The table below lists the gap between filled and empty levels, maximum shift of a host atom and defect formation energy of 7 point defects in crystals that contain oxygen, as calculated with PBE in the unnamed code.

| crystal | crystal structure | defect | gap between filled and empty levels (eV) | max. shift of a host atom (Å) | defect formation energy (eV) |
|---|---|---|---|---|---|
| Mg3AlGaO6 | R3m | O vacancy (site 3 of 6), cell of 43 atoms | 1.314 | 0.1 | 5.667 |
| KCrO2 | C2/m | K vacancy, cell of 31 atoms | 0.000 | 0.2 | 0.277 |
| SrCeO3 | P3m1 | Sr vacancy, cell of 44 atoms | 0.000 | 0.3 | 8.518 |
| ScTaO4 | C2/c | Sc vacancy, cell of 23 atoms | 0.000 | 0.3 | 13.576 |
| LaYTa2O8 | C2 | Y-on-Ta antisite (site 1 of 2), cell of 24 atoms | 0.000 | 0.3 | 4.005 |
| KBrO3 | R3m | K vacancy, cell of 44 atoms | 0.000 | 0.3 | 5.121 |
| LaSc2GaO6 | R3 | O interstitial, cell of 41 atoms | 4.041 | 0.8 | 1.155 |

Knowing the defect formation energy of a crystal in this table tells us little about its gap between filled and empty levels. Looking down the column for defect formation energy, we find the highest value for the Sc vacancy in ScTaO4 (13.576 eV) and the lowest for the K vacancy in KCrO2 (0.277 eV). The defects are neutral, and their energies refer to atoms exchanged with the pure elements.